We start from a table of 7 point defects in crystals that contain copper. The columns give the density of states near the Fermi level, outward shift of the neighbours, defect formation energy and maximum shift of a host atom, which were obtained from PBEsol calculations run in the unnamed plane-wave code.

| crystal | crystal structure | defect | DOS within 0.4 eV of the Fermi level (states/eV per atom) | mean outward shift of neighbours (Å) | defect formation energy (eV) | max. shift of a host atom (Å) |
|---|---|---|---|---|---|---|
| Al2Ni3Cu3 | P-4m2 | Al vacancy, cell of 31 atoms | 0.4 | 0.0 | 3.0 | 0.1 |
| In3Cu8Ag | R3m | In vacancy (next to 3 Ag, 12 Cu and 1 In), cell of 35 atoms | 0.4 | -0.1 | 1.9 | 0.5 |
| Th2Cu | I4/mcm | Cu-on-Th antisite, cell of 24 atoms | 1.2 | -0.1 | 1.8 | 0.2 |
| Al2CoCu | P4/mmm | Cu-on-Co antisite, cell of 32 atoms | 0.4 | 0.0 | 0.8 | 0.0 |
| CuRh2Se4 | spinel | Rh-on-Cu antisite, cell of 28 atoms | 0.5 | 0.0 | 0.1 | 0.0 |
| Cu6GeSn | Pmm2 | Sn-on-Ge antisite, cell of 32 atoms | 0.3 | 0.1 | 0.1 | 0.1 |
| BaCuAs | P6_3/mmc | As-on-Cu antisite, cell of 24 atoms | 0.2 | 0.2 | -0.1 | 0.2 |

Now compare density of states near the Fermi level with outward shift of the neighbours. On the whole, the crystals with a higher density of states near the Fermi level are the ones whose outward shift of the neighbours is smaller. Compare the Rh-on-Cu antisite in CuRh2Se4 and the In vacancy in In3Cu8Ag. The Rh-on-Cu antisite in CuRh2Se4 has the higher density of states near the Fermi level, 0.5 states/eV per atom against 0.4 states/eV per atom. But its outward shift of the neighbours, 0.0 Å, is larger than the -0.1 Å of the In vacancy in In3Cu8Ag. The highest density of states near the Fermi level in the table belongs to the Cu-on-Th antisite in Th2Cu (1.2 states/eV per atom). The lowest belongs to the As-on-Cu antisite in BaCuAs (0.2 states/eV per atom).

The defects are neutral, and their energies are for atoms exchanged with the pure elements.